### Crystals of space group P3m1: mean nearest-neighbour distance, density and minimum direct gap

This table holds calculated mean nearest-neighbour distance, density and minimum direct gap for 14 crystals of space group P3m1. The calculations used r2SCAN+D3(BJ) as implemented in VASP 6.6.1. Mean atomic mass is taken from the formula, not from the calculations.

```
crystal,mean nearest-neighbour distance (Å),density (g/cm³),minimum direct gap (eV),mean atomic mass (u)
AlBP2,2.0798,2.6,1.633,24.9
Mg2AsCl,2.5134,2.9,1.882,39.7
InH2N,1.3860,4.3,2.284,32.7
Cs3BiSbBr9,3.0183,4.6,2.457,103.5
SiGe3,2.4126,4.7,0.624,61.5
Ga7InTe3Se5,2.5124,5.3,0.617,86.3
Sn5Se7S3,2.6611,5.4,1.294,82.8
ZnCdSe2,2.4951,5.5,1.255,83.9
PtSnS4,2.4740,5.8,1.735,73.7
WMo3Se4S4,2.4560,6.6,1.004,76.3
HfPtS4,2.4587,6.7,1.742,83.6
BiSbTe3,3.0638,7.0,0.425,142.7
WMoTeSe3,2.5640,8.2,0.847,107.4
W4TeSe4S3,2.4976,8.8,0.805,106.3
```

Range of the density: from 2.6 g/cm³ for AlBP2 to 8.8 g/cm³ for W4TeSe4S3. Where the density is higher, the mean atomic mass is usually higher too. Compare PtSnS4 and Cs3BiSbBr9: density 5.8 g/cm³ against 4.6 g/cm³, mean atomic mass 73.7 u against 103.5 u. Despite the higher density, PtSnS4 has the lower mean atomic mass. Why Cs3BiSbBr9 is less dense than PtSnS4 despite heavier atoms: they take up more room (37.748 Å³ per atom against 21.031 Å³). Likewise, WMo3Se4S4 has a higher density than Ga7InTe3Se5 (6.6 g/cm³, 5.3 g/cm³), and still its mean atomic mass of 76.3 u is lower than the 86.3 u found for Ga7InTe3Se5. Volume per atom 27.238 Å³ for Ga7InTe3Se5, 19.136 Å³ for WMo3Se4S4. This difference accounts for the lower density of Ga7InTe3Se5, whose atoms are heavier. The mean density is 7.9 g/cm³ among the 3 crystals that contain tungsten and 5.0 g/cm³ among the others.